The table lists shear modulus and volume per atom for 13 crystals of four elements, calculated with PET-MAD-S 1.6 in UPET. The mean atomic mass is fixed by the formula and is not a result of the runs.

```
crystal      structure  shear modulus (GPa)  volume per atom (Å³)  mean atomic mass (u)
Y2PdPtBi2          R3m                   37                24.921                149.55
HfW2SnSe8         C2/m                   22                24.612                108.05
AlGaIn4As6        P3m1                   30                26.553                 83.79
SrAu2SiS4         I222                   10                23.657                 79.74
AlGa5Sb3P3          Cm                   38                24.275                 69.48
Al3GaSb2As2         Pm                   33                26.048                 68.00
MgCu2GeSe4       I-42m                   22                22.695                 67.49
ZrTiTaN3         P-3m1                  120                10.773                 60.34
ZrTiSiGe        P2_1/m                   75                16.840                 59.95
Al2GaIn2P5          Cm                   40                22.386                 50.82
Al4SbAsP2           Cm                   38                23.202                 45.82
Sr4AlSbO8         C2/m                   77                13.646                 44.80
Be4CdSe2S3         R3m                   43                17.496                 40.26
```

Shear modulus spans from 10 GPa for SrAu2SiS4 to 120 GPa for ZrTiTaN3. A larger volume per atom generally goes with a lower shear modulus here, though not in every case. Al3GaSb2As2 and SrAu2SiS4 go against this: Al3GaSb2As2 has the larger volume per atom (26.048 Å³ against 23.657 Å³) but the higher shear modulus (33 GPa against 10 GPa).

Calculations like these say nothing on whether all the crystals can be made. Some of them exist only on paper.